### Computed densities of states near the Fermi level for crystals that contain phosphorus

The table lists the calculated densities of states near the Fermi level of 14 crystals that contain phosphorus, obtained with SCAN in VASP. Before the calculations, each structure was relaxed with PBE+D3(BJ). Mean atomic masses are obtained from the formulas alone and are not results of the calculations.

| crystal | structure | mean atomic mass (u) | DOS within 0.2 eV of the Fermi level (states/eV per atom) |
|---|---|---|---|
| P5I2 | R-3m | 58.4 | 0.308 |
| Hg6BiP | P-6m2 | 180.4 | 0.474 |
| Hg6SbP | P-6m2 | 169.5 | 0.457 |
| GaBPN | P3m1 | 31.4 | 0.210 |
| VInP2I2 | P-6m2 | 80.3 | 0.393 |
| SbPS4 | P3m1 | 46.8 | 0.481 |
| VInP2Br2 | P-6m2 | 64.6 | 0.537 |
| AuSbPCl | P3m1 | 96.3 | 0.343 |
| VInP2Cl2 | P-6m2 | 49.8 | 0.706 |
| InBPN | P3m1 | 42.7 | 0.207 |
| P5Br2 | R-3m | 45.0 | 0.377 |
| AuSbPI | P3m1 | 119.2 | 0.485 |
| Ag2PH2Cl | Amm2 | 47.4 | 0.061 |
| AlAsPN | P-6m2 | 36.7 | 0.617 |

The density of states near the Fermi level ranges from 0.061 states/eV per atom for Ag2PH2Cl to 0.706 states/eV per atom for VInP2Cl2. For these crystals, mean atomic mass and density of states near the Fermi level are not clearly related. For SbPS4 and Ag2PH2Cl, the mean atomic mass is almost the same (46.8 u, 47.4 u), while the density of states near the Fermi level differs clearly (0.481 states/eV per atom, 0.061 states/eV per atom). Going down the group in VInP2Cl2 0.706 states/eV per atom, VInP2Br2 0.537 states/eV per atom, VInP2I2 0.393 states/eV per atom, with only one element replaced, the density of states near the Fermi level decreases throughout.